Crystals of space group Ccce: mean nearest-neighbour distance, lattice parameter c and lattice parameter b from calculations

What you see in the table are the mean nearest-neighbour distance, lattice parameter c and lattice parameter b of 17 crystals of space group Ccce, calculated with PBEsol using GPAW.

```
crystal,mean nearest-neighbour distance (Å),c (Å),b (Å)
Al4Co,2.3896,5.4613,10.913
Ga4Pt,2.5699,5.4781,11.540
Al4Pt,2.5360,5.4994,11.590
Al4Cu,2.4464,5.5229,10.873
ZnGa4,2.5931,5.5256,11.409
PtSi4,2.4461,5.5702,9.790
Ga4Ag,2.6267,5.6094,11.960
Ga4Au,2.6247,5.6742,11.681
PtGe4,2.5768,5.8684,10.165
Cd4Pt,2.7140,6.1276,12.243
In4Cu,2.7114,6.1542,11.893
CuSn4,2.7522,6.2715,11.796
In4Au,2.8255,6.3594,11.763
PtSn4,2.7873,6.3789,11.407
PdSn4,2.7751,6.3983,11.411
AuSn4,2.8598,6.5111,11.753
PtPb4,2.8768,6.6566,12.089
```

If you scan the lattice parameter c column, the top value belongs to PtPb4 with 6.6566 Å and the bottom value to Al4Co with 5.4613 Å. In general, a larger lattice parameter c comes with a larger mean nearest-neighbour distance in this table, with some exceptions.

PtSi4 and Ga4Pt go against the trend. PtSi4 has the larger lattice parameter c of the two (5.5702 Å versus 5.4781 Å), but its mean nearest-neighbour distance of 2.4461 Å is smaller than the 2.5699 Å we get for Ga4Pt. If we split the table, the 4 crystals that contain tin average 6.3899 Å in lattice parameter c, and the others average 5.8083 Å. Here is a nice series: PtSi4 5.5702 Å, PtGe4 5.8684 Å, PtSn4 6.3789 Å, PtPb4 6.6566 Å. One element moves down its group, and the lattice parameter c grows with each step.